This table holds the formation energy and band gap for 11 crystals of space group Pnma. None of it is measured: the numbers were computed with r2SCAN, using GPAW 26.7.0. The mean atomic mass is not a calculated result. It follows directly from the formula.

| crystal | formation energy (eV/atom) | mean atomic mass (u) | band gap (eV) |
|---|---|---|---|
| CoP | −0.5021 | 45 | 0.0 |
| HfPdSi | −0.9781 | 104 | 0.0 |
| W3C | 0.1596 | 141 | 0.0 |
| TiNiGe | −0.7076 | 60 | 0.0 |
| Cr3C | 0.1104 | 42 | 0.0 |
| Ni3B | −0.2319 | 47 | 0.0 |
| FeB2 | −0.1116 | 26 | 0.5 |
| YCrO3 | −3.2052 | 38 | 2.1 |
| BaBr2 | −2.6644 | 99 | 4.8 |
| BaCl2 | −2.9282 | 69 | 5.6 |
| Al2SiO5 | −3.1473 | 20 | 6.0 |

Crystals with a larger band gap tend to have a lower formation energy, though this is a tendency and not a strict rule. Take FeB2 (band gap 0.5 eV, formation energy −0.1116 eV/atom) and HfPdSi (band gap 0.0 eV, formation energy −0.9781 eV/atom). The first has the larger band gap, but its formation energy is higher, which goes against the trend.

Another case is BaCl2 against YCrO3. With 5.6 eV, BaCl2 has a larger band gap than YCrO3 with 2.1 eV, and still the formation energy of BaCl2, −2.9282 eV/atom, is higher than that of YCrO3, −3.2052 eV/atom. No crystal in the table has a formation energy above that of W3C (0.1596 eV/atom) or below that of YCrO3 (−3.2052 eV/atom).